# Transverse speed of sound, minimum optical phonon frequency and Poisson's ratio for a set of crystals of space group Pc: calculated values

The table below lists the transverse speed of sound, minimum optical phonon frequency and Poisson's ratio of 12 crystals of space group Pc, calculated with PET-MAD-S 1.6 in UPET.

```json
[
  {"crystal": "ZrWTe4", "transverse speed of sound (km/s)": 1.639, "min. optical phonon at Γ (cm⁻¹)": 27, "Poisson's ratio": 0.3668},
  {"crystal": "HfWSe4", "transverse speed of sound (km/s)": 2.064, "min. optical phonon at Γ (cm⁻¹)": 48, "Poisson's ratio": 0.3308},
  {"crystal": "HgPdP4", "transverse speed of sound (km/s)": 2.075, "min. optical phonon at Γ (cm⁻¹)": 44, "Poisson's ratio": 0.3378},
  {"crystal": "ZrWSe4", "transverse speed of sound (km/s)": 2.087, "min. optical phonon at Γ (cm⁻¹)": 47, "Poisson's ratio": 0.3415},
  {"crystal": "HfTiSe4", "transverse speed of sound (km/s)": 2.287, "min. optical phonon at Γ (cm⁻¹)": 64, "Poisson's ratio": 0.3160},
  {"crystal": "HfWS4", "transverse speed of sound (km/s)": 2.451, "min. optical phonon at Γ (cm⁻¹)": 68, "Poisson's ratio": 0.3301},
  {"crystal": "ZrWS4", "transverse speed of sound (km/s)": 2.542, "min. optical phonon at Γ (cm⁻¹)": 66, "Poisson's ratio": 0.3433},
  {"crystal": "TaNbAs2", "transverse speed of sound (km/s)": 3.018, "min. optical phonon at Γ (cm⁻¹)": 103, "Poisson's ratio": 0.2561},
  {"crystal": "TaNbAsP", "transverse speed of sound (km/s)": 3.224, "min. optical phonon at Γ (cm⁻¹)": 110, "Poisson's ratio": 0.2517},
  {"crystal": "ZnPdP4", "transverse speed of sound (km/s)": 3.306, "min. optical phonon at Γ (cm⁻¹)": 58, "Poisson's ratio": 0.2696},
  {"crystal": "Ru2SnSeS2", "transverse speed of sound (km/s)": 3.363, "min. optical phonon at Γ (cm⁻¹)": 107, "Poisson's ratio": 0.2239},
  {"crystal": "TaNbN2", "transverse speed of sound (km/s)": 4.390, "min. optical phonon at Γ (cm⁻¹)": 162, "Poisson's ratio": 0.1814}
]
```

- The Poisson's ratio ranges from 0.1814 for TaNbN2 to 0.3668 for ZrWTe4.
- Crystals with a higher Poisson's ratio tend to have a lower transverse speed of sound, although the relation is not strict.
- The tendency does not hold for ZrWS4 and HfWSe4: with 0.3433 the Poisson's ratio of ZrWS4 is higher than the 0.3308 of HfWSe4, while the transverse speed of sound of ZrWS4, 2.542 km/s, is higher than that of HfWSe4, 2.064 km/s.
- For the 3 crystals that contain niobium, the Poisson's ratio averages 0.2297. The corresponding figure for the other crystals is 0.3178.
- Along the series ZrWS4 0.3433, ZrWSe4 0.3415, ZrWTe4 0.3668, in which a single element is exchanged for the one below it in its group, the Poisson's ratio shows no steady trend.